We calculated the density and lattice parameter a of 9 crystals of space group P-4m2 that contain sulfur with LDA, using VASP, and collected the results in the table below. Unlike the other columns, the mean atomic mass is simply worked out from the formula.

| crystal | density (g/cm³) | a (Å) | mean atomic mass (u) |
|---|---|---|---|
| ZrTiS4 | 4.015 | 4.2445 | 45 |
| MgCdS2 | 3.633 | 4.0363 | 50 |
| Zn2SeS | 4.986 | 3.8464 | 60 |
| CdZnS2 | 4.735 | 3.8907 | 60 |
| SiPbS4 | 4.493 | 3.5704 | 61 |
| ZrHfS4 | 5.657 | 4.3219 | 66 |
| CdHgS2 | 6.407 | 4.1104 | 94 |
| CdPbS2 | 5.570 | 4.2588 | 96 |
| Hg2SeS | 8.033 | 4.2133 | 128 |

Broadly speaking, the crystals whose density is higher are also the ones whose mean atomic mass is higher. For Zn2SeS against SiPbS4 it works the other way: the higher density belongs to Zn2SeS (4.986 g/cm³ against 4.493 g/cm³), but the mean atomic mass of Zn2SeS is lower (60 u against 61 u). A volume per atom of 22.4 Å³, against 20.1 Å³ for Zn2SeS, is what makes SiPbS4 the less dense crystal, despite its heavier atoms. Of all the crystals listed, Hg2SeS has the highest density at 8.033 g/cm³, while MgCdS2 has the lowest at 3.633 g/cm³.